Band gaps for a set of crystals of space group P-3m1

The table below gives band gaps for 9 crystals of space group P-3m1, calculated with optB88-vdW using CP2K 2026.2. The atomic positions and cell shapes were taken from a prior relaxation with r2SCAN+D3(BJ). The column with the mean atomic mass was not calculated. It is simply worked out from the chemical formula.

```
crystal   mean atomic mass (u)  band gap (eV)
NbWSe4                    98.8            0.0
Mo2TeSe3                  92.7            0.2
Ta3NbS8                   74.4            0.0
HfSnS4                    70.9            1.1
Zr2HfS6                   61.5            0.9
NbMoS4                    52.8            0.0
AlGa2N3                   34.7            1.6
AlP2N3                    21.8            0.0
AlB2N3                    15.1            0.4
```

Within this set, there is no clear link between mean atomic mass and band gap. On average, the band gap is 0.0 eV for the 3 crystals that contain niobium, and 0.7 eV for the rest.